This table contains 12 crystals that contain aluminium. Their minimum optical phonon frequency and maximum zone-centre phonon frequency without LO shift were computed in VASP with r2SCAN. It should be kept in mind that the mean atomic mass is given by the formula alone.

| crystal | structure | min. optical phonon at Γ (cm⁻¹) | mean atomic mass (u) | max. phonon at Γ, no LO shift (cm⁻¹) |
|---|---|---|---|---|
| Sc5AlN6 | P4/mmm | −136.7 | 27.98 | 807 |
| ScAlO3 | P6_3/mmc | −71.5 | 23.99 | 788 |
| GaAl3N4 | Pmm2 | 198.8 | 25.84 | 766 |
| NbAlO4 | I-4m2 | 177.7 | 30.65 | 711 |
| ScAl2InN4 | P2/m | 156.1 | 33.72 | 680 |
| AlInSbN | P3m1 | 65.5 | 69.39 | 679 |
| Al4GaAsP4 | R3m | 60.0 | 37.65 | 478 |
| AlInP2 | R3m | 83.8 | 50.94 | 424 |
| TaAl3 | I4/mmm | 164.3 | 65.47 | 369 |
| AlFe3 | Cu3Au type | 244.8 | 48.63 | 368 |
| TiAl2 | fluorite | 238.8 | 33.94 | 326 |
| AlInBi2 | R3m | 28.9 | 139.94 | 281 |

Of all entries, Sc5AlN6 has the highest maximum zone-centre phonon frequency without LO shift, at 807 cm⁻¹, while AlInBi2 has the lowest, at 281 cm⁻¹. Crystals with a higher maximum zone-centre phonon frequency without LO shift tend to have a lower mean atomic mass. Against the trend, a higher maximum zone-centre phonon frequency without LO shift is found for AlInSbN than for TiAl2 (679 cm⁻¹ and 326 cm⁻¹), whereas the mean atomic mass of AlInSbN is higher: 69.39 u, compared with 33.94 u. The phonon frequencies are tabulated with imaginary frequencies given a negative sign. An imaginary frequency signals that the structure, as set up, is not stable.